This entry collects distance to the site's neighbours and change in volume per atom of 15 point defects in crystals that contain palladium, each obtained with PET-OMat-S in UPET 0.3.1.

```
crystal      crystal structure                                             defect  mean distance to neighbours (Å)  change in volume (%)
AuPd                      R-3m                         Ag-doped, cell of 32 atoms                            2.859                  -0.1
In5Ni2AuPd2                 Pm                                             10% Mg                            2.932                  -0.8
LaCu4Pd                    R3m                         In-doped, cell of 24 atoms                            2.885                   2.4
MnPd                 CsCl type                         Cu-doped, cell of 32 atoms                            2.695                  -0.8
FeNiPdPt                  Pmmm                                             25% Ge                            2.729                   1.9
Fe3Co5Pd2                 P3m1                                           11.1% Cu                            2.576                   0.3
In2Pd2Bi                  P3m1                                             25% Pb                            2.916                   2.7
PdPt3Si4                    Pm  16.7% Co, +1.5% biaxial strain in the (010) plane                            2.604                  -2.6
NdPd2Si2                I4/mmm    25% Zn, +1.6% biaxial strain in the (001) plane                            2.539                   1.1
PdPt3Si2                  C222                         In-doped, cell of 24 atoms                            2.784                   2.5
Ti2PdPt9                P4/mmm                         Co-doped, cell of 24 atoms                            2.730                  -1.2
Co2PdPtSi2               P-4m2                         In-doped, cell of 24 atoms                            2.701                   2.0
BaLa2PdO5               P4/mbm                         Se-doped, cell of 36 atoms                            2.315                   4.1
FeCoNiPd                  Pmmm                                           12.5% Cu                            2.616                   0.3
PdBi                 NiAs type                                             25% Sb                            2.820                  -2.3
```

No clear link between change in volume per atom and distance to the site's neighbours appears among these crystals. The change in volume per atom of Se-doped BaLa2PdO5, 4.1 %, is the largest change in volume per atom listed, while that of PdPt3Si4 with 16.7% Co, -2.6 %, is the smallest change in volume per atom.